For this screening we calculated the density, lattice parameter a and Fermi velocity of 14 crystals of the WC type using LDA as implemented in VASP, and the results are collected in the table. Volumes from LDA tend to be a little smaller than measured ones, which makes the densities slightly too high.

```
crystal,density (g/cm³),a (Å),mean Fermi velocity (×10⁵ m/s)
TiS,4.7,3.199,2.272
YSc,4.3,3.399,2.585
TiAl,3.9,2.815,2.981
LuY,7.8,3.481,3.046
NbP,6.6,3.287,3.278
NbAs,8.2,3.375,3.367
TaC,14.3,3.009,3.864
TaCu,13.9,2.737,4.916
RuMo,11.6,2.725,5.234
RuW,16.6,2.738,5.299
AlMo,6.8,2.809,5.930
AgMo,10.9,2.720,5.993
WP,12.6,3.204,6.949
AgPd,11.8,2.755,7.029
```

The highest Fermi velocity belongs to AgPd and the lowest Fermi velocity to TiS, with 7.029 ×10⁵ m/s and 2.272 ×10⁵ m/s respectively. The Fermi velocity and the density follow each other fairly well. A higher Fermi velocity usually means a higher density.

An exception to this trend shows up with AgMo and TaC. Although AgMo has the higher Fermi velocity of the two (5.993 ×10⁵ m/s against 3.864 ×10⁵ m/s), its density is lower, at 10.9 g/cm³ against 14.3 g/cm³. Of all the crystals, 3 contain molybdenum. Their mean Fermi velocity is 5.719 ×10⁵ m/s, against 4.144 ×10⁵ m/s for the remaining ones.